# Calculated maximum shift of a host atom, maximum atomic spin moment and defect formation energy of point defects in crystals that contain sulfur

We consider here 8 point defects in crystals that contain sulfur, whose maximum shift of a host atom, maximum atomic spin moment and defect formation energy were computed with rVV10 in the unnamed code and are listed in the table that follows.

| crystal | crystal structure | defect | max. shift of a host atom (Å) | max. spin moment of an atom (μB) | defect formation energy (eV) |
|---|---|---|---|---|---|
| WMoSe3S | Pmn2_1 | Mo-on-S antisite, cell of 24 atoms | 0.075 | 1.37 | 5.3 |
| W4MoS10 | Cm | Mo-on-S antisite (site 2 of 10), cell of 30 atoms | 0.119 | 1.50 | 5.0 |
| WMoSe2S2 | P3m1 | Mo-on-Se antisite (next to 3 Mo), −1.5% biaxial strain in the (0001) plane, cell of 24 atoms | 0.045 | 1.52 | 4.1 |
| CrSBr | Pmmn | Cr vacancy, cell of 35 atoms | 0.250 | 2.68 | 3.0 |
| NiPS3 | C2/m | S-on-Ni antisite, cell of 30 atoms | 0.574 | 1.20 | 2.7 |
| GaNiS2Br2 | Pmm2 | Ni vacancy, cell of 23 atoms | 0.461 | 0.00 | 2.2 |
| P2S7 | P-1 | P vacancy (site 1 of 2), cell of 35 atoms | 1.751 | 0.29 | 1.8 |
| MnSbS3 | R-3 | S-on-Sb antisite, cell of 30 atoms | 0.187 | 2.55 | 1.1 |

In most cases, the crystal with the larger maximum shift of a host atom of a given pair is the one with the lower defect formation energy. The tendency does not hold for the S-on-Ni antisite in NiPS3 and the S-on-Sb antisite in MnSbS3. Although the maximum shift of a host atom of the S-on-Ni antisite in NiPS3 is larger (0.574 Å as against 0.187 Å), its defect formation energy of 2.7 eV is higher than the 1.1 eV of the S-on-Sb antisite in MnSbS3.

The defects are neutral, and their energies refer to atoms exchanged with the pure elements.